Listed here are 10 crystals that contain sodium with their minimum direct gap, formation energy and density. These are calculated values, obtained with PBE in GPAW, not measurements.

```json
[
  {"crystal": "RbNaGeAs2", "structure": "Ima2", "minimum direct gap (eV)": 0.8, "formation energy (eV/atom)": -0.32, "density (g/cm³)": 3.32},
  {"crystal": "NaLi2CuS2", "structure": "P-6m2", "minimum direct gap (eV)": 0.5, "formation energy (eV/atom)": -0.74, "density (g/cm³)": 2.85},
  {"crystal": "NaLiAl2S4", "structure": "P3m1", "minimum direct gap (eV)": 0.3, "formation energy (eV/atom)": -1.06, "density (g/cm³)": 2.00},
  {"crystal": "Na2NiO2", "structure": "Immm", "minimum direct gap (eV)": 1.1, "formation energy (eV/atom)": -1.18, "density (g/cm³)": 3.59},
  {"crystal": "NaCoO2", "structure": "P6_3/mmc", "minimum direct gap (eV)": 0.9, "formation energy (eV/atom)": -1.28, "density (g/cm³)": 4.86},
  {"crystal": "Na2InBr2Cl", "structure": "P3m1", "minimum direct gap (eV)": 3.0, "formation energy (eV/atom)": -1.39, "density (g/cm³)": 3.38},
  {"crystal": "Na2SnTeO6", "structure": "R-3", "minimum direct gap (eV)": 1.2, "formation energy (eV/atom)": -1.45, "density (g/cm³)": 5.38},
  {"crystal": "NaSbO3", "structure": "P4/mbm", "minimum direct gap (eV)": 1.5, "formation energy (eV/atom)": -1.50, "density (g/cm³)": 5.37},
  {"crystal": "Na2CO3", "structure": "P6_3/mmc", "minimum direct gap (eV)": 3.2, "formation energy (eV/atom)": -1.73, "density (g/cm³)": 2.30},
  {"crystal": "NaZnF3", "structure": "Pnma", "minimum direct gap (eV)": 3.8, "formation energy (eV/atom)": -2.49, "density (g/cm³)": 3.94}
]
```

The formation energy and the minimum direct gap tend to run in opposite directions here. Where the formation energy is higher, the minimum direct gap is mostly smaller. Compare RbNaGeAs2 with NaLiAl2S4: the formation energy of RbNaGeAs2 is higher (−0.32 eV/atom against −1.06 eV/atom), while its minimum direct gap is larger (0.8 eV against 0.3 eV). This runs against the tendency. The largest minimum direct gap in the table belongs to NaZnF3 (3.8 eV). The smallest minimum direct gap belongs to NaLiAl2S4 (0.3 eV).